Band gap and ionisation energy in films with (110) faces

The table lists the band gap and ionisation energy of 9 films with (110) faces. All values were calculated with PBE in VASP. These calculations start from structures relaxed beforehand with PBEsol.

| crystal | crystal structure | film | band gap (eV) | ionisation energy (eV) |
|---|---|---|---|---|
| SiO2(110) | C222_1 | 4.3 Å | 5.45 | 8.364 |
| HfSiO4(110) | I4_1/amd | 11.6 Å | 4.61 | 7.894 |
| CsCl(110) | rock salt | 9.7 Å | 4.32 | 5.520 |
| TiO2(110) | I4_1/amd | 4.0 Å | 1.85 | 5.981 |
| SrTe(110) | – | 9 Å, Sr at the surface | 1.69 | 4.221 |
| GaN(110) | zinc blende | 4.8 Å | 1.30 | 5.565 |
| ScAlN2(110) | P4/mmm | 17.2 Å | 1.05 | 3.589 |
| Sn(110) | diamond | 6.9 Å, H-capped | 0.85 | 4.619 |
| HgTe(110) | zinc blende | 11.5 Å | 0.41 | 4.792 |

The band gap ranges from 0.41 eV for HgTe(110) to 5.45 eV for SiO2(110). The band gap tends to follow the ionisation energy. When the ionisation energy is higher, the band gap is mostly larger. An exception is HgTe(110). Its ionisation energy of 4.792 eV is higher than the 4.221 eV of SrTe(110). Its band gap of 0.41 eV is smaller than the 1.69 eV of SrTe(110). The ionisation energy of CsCl(110) (5.520 eV) is close to that of GaN(110) (5.565 eV). The band gap is not. It is 4.32 eV for CsCl(110) and 1.30 eV for GaN(110). We can split the table in two. The 3 crystals that contain oxygen average 3.97 eV in band gap. The others average 1.60 eV.